Calculated with PBEsol in GPAW 26.7.0, the volume per atom and bulk modulus of 6 crystals of the Cu3Au type that contain palladium are collected in the table below.

| crystal | volume per atom (Å³) | bulk modulus (GPa) |
|---|---|---|
| Ti3Pd | 15.791 | 145.7 |
| LaPd3 | 17.961 | 129.6 |
| YPd3 | 16.730 | 146.9 |
| Pd3Pb | 16.463 | 159.8 |
| ScPd3 | 15.354 | 169.0 |
| Pd3Sn | 15.705 | 178.4 |

In most cases, the crystals whose volume per atom is larger have a lower bulk modulus. Compared with Ti3Pd, YPd3 has the larger volume per atom (16.730 Å³ against 15.791 Å³), yet its bulk modulus, at 146.9 GPa against 145.7 GPa, is higher. The series ScPd3 15.354 Å³, YPd3 16.730 Å³, LaPd3 17.961 Å³ changes one element down a group, and each step raises the volume per atom. Close in volume per atom (15.791 Å³ and 15.705 Å³), Ti3Pd and Pd3Sn are clearly apart in bulk modulus (145.7 GPa and 178.4 GPa). Volume per atom ranges from 15.354 Å³ for ScPd3 to 17.961 Å³ for LaPd3.